## Distance to the site's neighbours, density of states near the Fermi level and change in volume per atom for a set of palladium-doped crystals

For this exercise I calculated the distance to the site's neighbours, density of states near the Fermi level and change in volume per atom of 7 palladium-doped crystals with PBEsol, running VASP 6.6.1, and collected the results in the table below.

```
crystal,crystal structure,defect,mean distance to neighbours (Å),DOS within 0.4 eV of the Fermi level (states/eV per atom),change in volume (%)
TiNiSi4,R-3m,"Pd-doped, cell of 24 atoms",2.438,0.36,2.46
Al2Cu,I4/mcm,"Pd-doped, cell of 24 atoms",2.569,0.36,1.25
Al3Pt2,P-3m1,"Pd-doped, cell of 30 atoms",2.691,0.19,-0.04
Al2CuRu,Cmme,"Pd-doped, cell of 32 atoms",2.694,0.48,0.74
Al2CoRu,R-3m,"Pd-doped, cell of 32 atoms",2.717,0.58,1.14
ZnPt3,Cu3Au type,"Pd-doped, cell of 32 atoms",2.736,0.76,-0.09
Al5Ag,C2/m,"Pd-doped, cell of 36 atoms",2.801,0.34,-0.93
```

No crystal in the table has a change in volume per atom above that of Pd-doped TiNiSi4 (2.46 %) or below that of Pd-doped Al5Ag (-0.93 %). Crystals with a larger distance to the site's neighbours mostly have a smaller change in volume per atom. Not every pair fits. The change in volume per atom of Pd-doped Al2CoRu is larger than that of Pd-doped Al3Pt2 (1.14 % against -0.04 %), although the distance to the site's neighbours of Pd-doped Al2CoRu is larger (2.717 Å against 2.691 Å).